# Calculated lattice parameter a and density of states near the Fermi level: crystals with the fcc structure

This table covers 12 crystals with the fcc structure. For each crystal it gives lattice parameter a and density of states near the Fermi level, as calculated with vdW-DF-cx in SIESTA.

```
crystal	a (Å)	DOS within 0.2 eV of the Fermi level (states/eV per atom)
Cu	3.5812	0.3
Ti	4.0698	1.7
Pt	3.9323	1.8
Cd	4.3874	0.4
Pd	3.8801	2.1
Co	3.4783	1.2
Ni	3.4804	1.7
W	4.0149	1.3
Ta	4.1883	1.2
Ir	3.8434	0.9
Au	4.0997	0.3
Nb	4.1801	1.5
```

Across this table, knowing the lattice parameter a of a crystal says little about its density of states near the Fermi level. Compare Ti and Au. Their lattice parameter a is almost equal: 4.0698 Å and 4.0997 Å. Their density of states near the Fermi level is not: 1.7 states/eV per atom and 0.3 states/eV per atom.